The values below were calculated, not measured. They cover Fermi velocity and density of states at the Fermi level for 6 crystals of two elements and were obtained with LDA in Elk. The structures used here came from an earlier relaxation with PBE+D3(BJ). The mean atomic mass was not calculated but followed from the formula.

```
crystal	structure	mean Fermi velocity (×10⁵ m/s)	DOS at the Fermi level (states/eV per atom)	mean atomic mass (u)
PtTe2	CdI2 type	5.9	0.45	150
IrSe2	CdI2 type	4.4	0.63	117
TaS2	R3m	2.8	0.79	82
HfCl	R-3m	2.6	0.24	107
ZrCl	wurtzite	2.6	1.28	63
ZrCl	R-3m	2.1	0.31	63
```

- Of the crystals listed, PtTe2 had the highest Fermi velocity, 5.9 ×10⁵ m/s, and ZrCl (R-3m) the lowest Fermi velocity, 2.1 ×10⁵ m/s.
- A tendency showed between mean atomic mass and Fermi velocity: the two mostly rose together.
- The comparison of HfCl with TaS2 ran the other way. With 107 u against 82 u, HfCl had the higher mean atomic mass, yet its Fermi velocity of 2.6 ×10⁵ m/s was lower than the 2.8 ×10⁵ m/s of TaS2.
- The 3 crystals that contain chlorine had a mean Fermi velocity of 2.4 ×10⁵ m/s, the others one of 4.4 ×10⁵ m/s.